Scope: 20 crystals of space group Cm. Quantities: volumes per atom. Method: PET-OMAD-S, run in UPET. Unlike the other columns, the mean atomic mass is fixed by the formula alone.

```
crystal       volume per atom (Å³)  mean atomic mass (u)
Cd6Te2Se3S                   29.42                 99.89
Al3SbAsP                     23.89                 51.43
Ta5VN6                       10.90                 86.64
Zn3CdS4                      20.54                 54.60
AlIn4As5                     27.07                 86.09
Al3As2P                      22.03                 43.63
GaAgTeSe                     22.16                 96.04
Ga2InSbAsP                   25.30                 80.32
WMo2N3                        9.85                 69.63
Si2Ge4SnPb                   25.19                 84.07
Al4BSb2As3                   23.40                 58.70
GaIn3As4                     26.83                 89.23
In4B2Sb2AsP3                 20.97                 74.36
Zn2Cd2TeSe3                  26.53                 90.01
AlGaIn8As10                  27.09                 88.22
Al2InSb3                     30.81                 89.01
InBN2                        10.12                 38.41
Zr2TaNbN4                    11.03                 64.04
Mg6Bi3Sb                     27.08                 89.45
Pb4IBr7                      36.98                126.25
```

The mean atomic mass and the volume per atom tend to rise together. Where the mean atomic mass is higher, the volume per atom is mostly larger. The tendency does not hold for Ta5VN6 and Al3SbAsP. Although Ta5VN6 has the higher mean atomic mass, 86.64 u against 51.43 u, its volume per atom of 10.90 Å³ is smaller than the 23.89 Å³ of Al3SbAsP. Likewise, GaAgTeSe and AlIn4As5 do not follow the tendency: although the mean atomic mass of GaAgTeSe (96.04 u) is higher than that of AlIn4As5 (86.09 u), the volume per atom of GaAgTeSe (22.16 Å³) is smaller than that of AlIn4As5 (27.07 Å³). Mean volume per atom: 10.47 Å³ for the 4 crystals that contain nitrogen, 25.96 Å³ for the rest. With a mean atomic mass of 86.64 u for Ta5VN6 and 86.09 u for AlIn4As5, the two are almost equal in mean atomic mass. Their volume per atom, at 10.90 Å³ and 27.07 Å³, is not.